Here we look at 13 crystals that contain strontium. Their elastic constant C44 and volume per atom were calculated with SevenNet-l3i5, using SevenNet, and are collected in the table.

| crystal | C44 (GPa) | volume per atom (Å³) |
|---|---|---|
| SrMg2Bi2 (P-3m1) | 14 | 32.92 |
| SrCaCu2Se4 (P4/mmm) | 14 | 23.18 |
| SrCoNiAs2 (I-4m2) | 27 | 18.24 |
| SrMg2N2 (P4mm) | 2 | 16.86 |
| Sr4Al6O13 (I-43m) | 31 | 16.67 |
| BaSrZr2O6 (Fm-3m) | 74 | 15.10 |
| Sr2HfPbO6 (P4/mmm) | 56 | 14.92 |
| Sr2SnPbO6 (P4/mmm) | 30 | 14.87 |
| Sr3Hf2NbO9 (P4/mmm) | 60 | 14.05 |
| Sr2HfNbO6 (P4/mmm) | 51 | 13.96 |
| BaSrTiSnO6 (I-4) | 75 | 13.48 |
| Sr3ZrTi2O9 (P-3m1) | 98 | 13.07 |
| Sr2MnAlO6 (P4/mmm) | 82 | 11.47 |

Here the volume per atom and the elastic constant C44 tend to move in opposite directions. A case that runs against it is BaSrZr2O6, whose volume per atom of 15.10 Å³ exceeds the 13.96 Å³ of Sr2HfNbO6, while its elastic constant C44 of 74 GPa is higher than the value for Sr2HfNbO6, 51 GPa.

The 9 crystals that contain oxygen have a mean volume per atom of 14.18 Å³. The others have a mean of 22.80 Å³. In this set, no crystal has a volume per atom above that of SrMg2Bi2 (32.92 Å³), and none has one below that of Sr2MnAlO6 (11.47 Å³). It is worth remembering that calculations like these do not show which of the crystals can be made. Some exist only on paper.